**Formation energy, effective electron mass and transverse speed of sound of crystals of three elements**

For 6 crystals of three elements I have put together the formation energy, effective electron mass and transverse speed of sound below. None of these numbers are measured. They come from PBEsol+D3(BJ) calculations run in GPAW. Unlike the other columns, the mean atomic mass is simply worked out from the formula and is not a computed result.

| crystal | formation energy (eV/atom) | electron mass (mₑ) | transverse speed of sound (km/s) | mean atomic mass (u) |
|---|---|---|---|---|
| CsSnAs (P6_3mc) | −0.428 | 0.168 | 1.823 | 108.85 |
| Sr4Te3S (Pm-3m) | −1.837 | 0.327 | 2.303 | 95.67 |
| Sr4TeS3 (Pm-3m) | −2.130 | 0.364 | 2.759 | 71.78 |
| NaCdF3 (cubic perovskite) | −2.203 | 0.467 | 2.163 | 38.48 |
| Al3AsP2 (P3m1) | −0.455 | 0.312 | 3.867 | 36.30 |
| B12AsP (R3m) | −0.223 | 0.355 | 7.588 | 16.83 |

The transverse speed of sound is highest for B12AsP (7.588 km/s) and lowest for CsSnAs (1.823 km/s). On the whole, the transverse speed of sound goes down as the mean atomic mass goes up: where the mean atomic mass is higher, the transverse speed of sound is mostly lower. The tendency does not hold for Sr4Te3S and NaCdF3. Although Sr4Te3S has a higher mean atomic mass (95.67 u against 38.48 u), its transverse speed of sound (2.303 km/s) is higher than that of NaCdF3 (2.163 km/s). The 3 crystals that contain arsenic have a mean transverse speed of sound of 4.426 km/s, the others one of 2.408 km/s.